The table below lists the change in volume per atom and distance to the site's neighbours of 20 point defects in crystals that contain tellurium, all calculated with r2SCAN+D3(BJ) in the unnamed plane-wave code.

| crystal | crystal structure | defect | change in volume (%) | mean distance to neighbours (Å) |
|---|---|---|---|---|
| Cu2HgSnTe4 | I-42m | Li-doped, cell of 40 atoms | -1.241 | 2.7100 |
| MgHg3Te4 | I-42m | Cd-doped, cell of 32 atoms | -0.040 | 2.8207 |
| SbAs3Te6 | P2_1/m | P-doped, cell of 40 atoms | -0.215 | 2.7881 |
| ZrTe2 | CdI2 type | Bi-doped, cell of 27 atoms | -0.965 | 2.9918 |
| Bi2TeI | R-3m | 12.5% Cl | -0.482 | 2.9197 |
| Ga4Te3S | Cm | Si-doped, cell of 32 atoms | -0.371 | 2.5287 |
| In3Te4 | R-3m | Ga-doped, cell of 28 atoms | -1.089 | 2.9583 |
| Pt2TeSe2S | P3m1 | 11.1% Cl | -0.001 | 2.5521 |
| In8TeSe6S | Cm | 12.5% Zn | -3.142 | 2.4970 |
| GaCuTe2 | I-42d | 25% Ge | 1.777 | 2.7504 |
| BaTe | CsCl type | As-doped, cell of 32 atoms | -0.899 | 3.5567 |
| PtTeSe | P3m1 | 16.7% P | -1.745 | 2.4479 |
| Bi3SbTe6 | R3m | 16.7% Sn | -1.578 | 3.0950 |
| W2Mo2TeSe7 | Cm | As-doped, cell of 48 atoms | -1.006 | 2.5440 |
| GaIn3TeSe3 | P3m1 | 16.7% Si | -1.939 | 2.4937 |
| ZnTe | wurtzite | Hf-doped, cell of 36 atoms | 1.632 | 2.7897 |
| GeBiTe3 | P-31m | Pb-doped, cell of 30 atoms | -1.330 | 3.2149 |
| TeSe | P2 | 8.33% Sb | -1.841 | 2.6713 |
| CdHg2Te2Se | P3m1 | As-doped, cell of 24 atoms | -1.035 | 2.5815 |
| Ta2W2TeS7 | P3m1 | V-doped, cell of 48 atoms | 0.006 | 2.5093 |

Among these crystals, PtTeSe with 16.7% P has the smallest distance to the site's neighbours, 2.4479 Å, while As-doped BaTe has the largest distance to the site's neighbours, 3.5567 Å. Taken side by side, the change in volume per atom and the distance to the site's neighbours of these crystals scatter without a clear pattern. Of the crystals in the table, 3 contain bismuth. Their mean distance to the site's neighbours is 3.0765 Å, while the others have a mean of 2.7171 Å.